## Computed surface energy, work function, maximum atomic spin moment and density of states near the Fermi level for films with (11-20) faces

The surface energy, work function, maximum atomic spin moment and density of states near the Fermi level of 6 films with (11-20) faces were computed with PBEsol. SIESTA 5.4.2 was used for all runs, and the table shows the results.

| crystal | crystal structure | film | surface energy (J/m²) | work function (eV) | max. spin moment of an atom (μB) | DOS within 0.2 eV of the Fermi level (states/eV per atom) |
|---|---|---|---|---|---|---|
| MnCoSn(11-20) | P6_3/mmc | 8.6 Å | 1.50 | 4.44 | 3.52 | 0.801 |
| CoPd(11-20) | WC type | 9.3 Å | 2.31 | 4.38 | 2.02 | 1.237 |
| Ni2Pd(11-20) | P-3m1 | 5.2 Å | 2.43 | 4.56 | 0.87 | 1.886 |
| CoCu2Ru(11-20) | P3m1 | 5.1 Å | 2.78 | 4.33 | 1.69 | 0.984 |
| FeNiCu(11-20) | P3m1 | 5.0 Å | 2.83 | 4.04 | 3.02 | 0.893 |
| Ni(11-20) | hcp | 6.1 Å | 3.15 | 4.19 | 0.77 | 1.812 |

The maximum atomic spin moment is largest for MnCoSn(11-20) (3.52 μB) and smallest for Ni(11-20) (0.77 μB). As a tendency, the maximum atomic spin moment is smaller in crystals whose density of states near the Fermi level is higher. An exception to the trend: CoPd(11-20) has a higher density of states near the Fermi level than CoCu2Ru(11-20) (1.237 states/eV per atom against 0.984 states/eV per atom), but a larger maximum atomic spin moment (2.02 μB against 1.69 μB).